The table below lists the mean nearest-neighbour distance and transverse speed of sound of 11 crystals of space group Imma, calculated with SevenNet-l3i5 in SevenNet 0.13.0.

```
crystal   mean nearest-neighbour distance (Å)  transverse speed of sound (km/s)
ScAlO3                                  1.931                               4.4
MgAlGaO4                                1.957                               4.4
ZnAlInO4                                1.993                               3.6
MgGaInO4                                2.047                               3.4
Y2ZrHfO7                                2.138                               3.7
LaYHf2O7                                2.141                               3.4
MnCoIr                                  2.533                               2.6
CoIrMo                                  2.538                               2.8
TaCoIr                                  2.569                               2.3
NiPd                                    2.634                               2.5
NaSnS2                                  2.721                               2.5
```

Separating out the 6 crystals that contain oxygen gives a mean transverse speed of sound of 3.8 km/s for that group and 2.5 km/s for the remainder. On the whole, the mean nearest-neighbour distance runs against the transverse speed of sound. Where the transverse speed of sound is higher, the mean nearest-neighbour distance is usually smaller. Compare NaSnS2 with TaCoIr. The former has the higher transverse speed of sound, 2.5 km/s against 2.3 km/s, but its mean nearest-neighbour distance is larger, 2.721 Å against 2.569 Å.